## Longitudinal speed of sound and shear modulus of crystals that contain iodine

For 9 crystals that contain iodine we calculated the longitudinal speed of sound and shear modulus with PET-OMAD-S, using UPET. The results are collected in the table below. The mean atomic mass given in the table is derived from the composition alone and is not a result of the calculations.

| crystal | structure | longitudinal speed of sound (km/s) | mean atomic mass (u) | shear modulus (GPa) |
|---|---|---|---|---|
| MgZr2IN3 | P4/mmm | 5.657 | 53.67 | 59 |
| Cu2ICl | P-4m2 | 3.650 | 72.36 | 14 |
| Mg4IBr7 | Cm | 3.570 | 65.29 | 18 |
| Li4I3Br | Pm-3m | 3.232 | 61.05 | 15 |
| AgI | rock salt | 2.851 | 117.39 | 12 |
| Rb4ICl3 | Pm-3m | 2.799 | 71.89 | 7 |
| CsPbI2Cl | P4/mmm | 2.389 | 125.87 | 7 |
| CsGeI3 | R3m | 2.226 | 117.25 | 8 |
| CsPbI2Cl | Pmmm | 2.125 | 125.87 | 4 |

In general, the shear modulus tends to be higher where the longitudinal speed of sound is higher. The comparison of Rb4ICl3 with CsGeI3 runs counter to this trend. Although Rb4ICl3 has the higher longitudinal speed of sound of the two (2.799 km/s against 2.226 km/s), its shear modulus is lower (7 GPa against 8 GPa). Of the crystals considered, MgZr2IN3 has the highest longitudinal speed of sound, at 5.657 km/s, whereas CsPbI2Cl (Pmmm), at 2.125 km/s, has the lowest. Separating the table into the 3 crystals that contain caesium and the others gives mean longitudinal speeds of sound of 2.247 km/s and 3.627 km/s respectively.